## A table of Debye temperature and volume per atom for crystals that contain zirconium

Listed below are 9 crystals that contain zirconium with their Debye temperature and volume per atom, each worked out in the unnamed plane-wave code with r2SCAN.

| crystal | structure | elastic Debye temperature (K) | volume per atom (Å³) |
|---|---|---|---|
| Zr4Ni3PdSn4 | P-43m | 377.9 | 19.662 |
| ZrVMo2 | P2/m | 314.2 | 16.399 |
| ZrTi3Ni4Ge4 | P-43m | 486.8 | 15.304 |
| ZrTa | Cmmm | 210.7 | 20.081 |
| ZrTaSi2 | R-3m | 368.7 | 18.192 |
| ZrHfCO | P4/mmm | 525.4 | 12.277 |
| Zr4C3N | Pm-3m | 735.6 | 12.812 |
| Zr2HfAlN | Cmcm | 456.2 | 17.220 |
| ZrV2C3 | I4/mmm | 821.5 | 10.430 |

The volume per atom and the Debye temperature mostly pull in opposite directions here: a larger volume per atom usually comes with a lower Debye temperature. Zr4Ni3PdSn4 goes against this: its volume per atom is larger than that of ZrVMo2 (19.662 Å³ against 16.399 Å³), yet its Debye temperature is higher (377.9 K against 314.2 K).